# The formation energy, effective electron mass, minimum direct gap and mean nearest-neighbour distance of crystals of space group P2_1/c

Here we compare 6 crystals of space group P2_1/c by their formation energy, effective electron mass, minimum direct gap and mean nearest-neighbour distance. The values are not measured but calculated, with PBEsol in VASP 6.6.1.

| crystal | formation energy (eV/atom) | electron mass (mₑ) | minimum direct gap (eV) | mean nearest-neighbour distance (Å) |
|---|---|---|---|---|
| NbNO | -1.925 | 0.958 | 1.696 | 2.004 |
| CsSb | -0.465 | 0.398 | 0.580 | 3.314 |
| NaAuCl4 | -0.868 | 0.740 | 1.408 | 2.379 |
| Ca2GeO4 | -2.643 | 0.438 | 3.968 | 1.916 |
| IrP2 | -0.794 | 0.897 | 1.563 | 2.256 |
| PbSe2O5 | -0.996 | 1.851 | 3.009 | 1.814 |

The minimum direct gap ranges from 0.580 eV for CsSb to 3.968 eV for Ca2GeO4. On the whole, the minimum direct gap is smaller where the mean nearest-neighbour distance is larger, though the tendency is not without exceptions. Not every pair fits, however. For Ca2GeO4 and PbSe2O5 the mean nearest-neighbour distance is 1.916 Å and 1.814 Å, and the minimum direct gap is 3.968 eV and 3.009 eV, so the larger mean nearest-neighbour distance here goes with the larger minimum direct gap. Among the crystals listed, 3 contain oxygen. Their minimum direct gap averages 2.891 eV, compared with 1.184 eV for the others.